# A table of films that contain aluminium: work function, mean nearest-neighbour distance and surface energy

For each of 15 films that contain aluminium, the table gives the work function, mean nearest-neighbour distance and surface energy, computed with PBE using the VASP code.

```
crystal	crystal structure	film	work function (eV)	mean nearest-neighbour distance (Å)	surface energy (J/m²)
AlCoNi(110)	half-Heusler	7.8 Å	4.60	2.32	1.4
AlCoCu(110)	half-Heusler	7.8 Å	4.08	2.35	0.9
AlNi(10-10)	R-3m	6.3 Å	4.32	2.43	1.4
AlCo(110)	CsCl type	8.1 Å	4.85	2.44	2.2
Al3PtIr(11-20)	P3m1	8.4 Å	4.75	2.51	1.5
Al2Pd3(110)	I4/mmm	4.4 Å	4.63	2.52	1.3
Al3InCu2(110)	Fmm2	8.7 Å	4.17	2.55	0.8
VAlBi(0001)	P3_112	4.8 Å	3.92	2.56	0.5
AlPd(110)	CsCl type	10.9 Å	4.80	2.61	1.2
Sc2AlAs3(001)	Immm	11.5 Å	4.18	2.61	1.0
Al4RuMo(100)	Cmmm	9.1 Å	4.34	2.62	1.5
Al3Ni(111)	Cu3Au type	6.7 Å	4.16	2.64	0.7
Al2Mo(010)	Cmmm	12.1 Å	4.29	2.64	1.8
TaAl3(100)	I4/mmm	3.9 Å	4.27	2.68	2.0
Al2Cd(100)	I4/mmm	9.1 Å	3.90	2.81	0.6
```

The work function and the surface energy move together for most of these crystals, a larger work function generally coming with a higher surface energy. The comparison of AlPd(110) with TaAl3(100) goes against the trend. With 4.80 eV to 4.27 eV, AlPd(110) has the larger work function, but with 1.2 J/m² to 2.0 J/m², its surface energy is the lower of the two. Of all the crystals here, AlCo(110) has the largest work function, at 4.85 eV, and Al2Cd(100) the smallest work function, at 3.90 eV.